### Calculated band gaps for crystals of space group P31m

Here we have 11 crystals of space group P31m, and the table gives their band gaps as we calculate them with GLLB-SC in GPAW. We don't relax the structures in these runs. That step uses PBE, a different method, and happens first. One column is not a calculated result: the mean atomic mass, which we read off the formula. These results leave open whether every crystal in the list can be made, and some of them exist only on paper.

| crystal | band gap (eV) | mean atomic mass (u) |
|---|---|---|
| Mg3Zn3TeSe3S2 | 2.86 | 58 |
| GaIn5P6 | 1.37 | 69 |
| Al2In3BN6 | 1.73 | 41 |
| Al5GaN6 | 5.62 | 24 |
| MgZn5O6 | 2.90 | 37 |
| ScAl2Ga3N6 | 4.18 | 33 |
| Zn3Hg3TeSe3S2 | 0.59 | 102 |
| Si5SnC6 | 4.05 | 28 |
| Zn3Pb3TeSe3S2 | 1.86 | 104 |
| Mg3Cd3Te2SeS3 | 2.12 | 70 |
| Al5InSb6 | 1.54 | 82 |

If we compare any two crystals, the one with the larger band gap most often has the lower mean atomic mass. Zn3Pb3TeSe3S2 breaks this: its band gap is 1.86 eV against 1.37 eV for GaIn5P6, so it has the larger band gap, yet its mean atomic mass of 104 u is higher than the 69 u of GaIn5P6. The same thing happens with Mg3Cd3Te2SeS3 and Al2In3BN6. Going from Al2In3BN6 to Mg3Cd3Te2SeS3, the band gap rises from 1.73 eV to 2.12 eV, and still the mean atomic mass of Mg3Cd3Te2SeS3, at 70 u, is higher than the 41 u of Al2In3BN6. Of all these crystals, Zn3Hg3TeSe3S2 shows the smallest band gap at 0.59 eV, while Al5GaN6 reaches 5.62 eV, the largest band gap here. If we split the table, the 3 crystals that contain nitrogen average 3.84 eV in band gap, while the rest average 2.16 eV.